Calculations with PBEsol in VASP yield the band gap, elastic constant C33 and elastic constant C13 of the 9 crystals that contain sulfur in the table.

| crystal | band gap (eV) | C33 (GPa) | C13 (GPa) |
|---|---|---|---|
| Hf2Ni3S2 (R-3m) | 0.00 | 291.28 | 124.3 |
| ZrSiS4 (I4_1/amd) | 1.52 | 228.26 | 60.8 |
| SrAlS2F (P4/mmm) | 0.15 | 169.95 | 42.9 |
| ZrTiS2 (P4mm) | 0.00 | 169.64 | 73.2 |
| CrAgS2 (P-3m1) | 0.23 | 136.96 | 79.6 |
| CdHgS2 (P3m1) | 0.16 | 93.69 | 44.4 |
| Cd6TeS5 (P31m) | 0.88 | 90.70 | 42.0 |
| Zn4CdSe3S2 (I-4m2) | 1.19 | 90.64 | 56.5 |
| Cd3TeSeS (P3m1) | 0.00 | 80.70 | 35.3 |

Across these crystals, the band gap gives no clear indication of the elastic constant C33.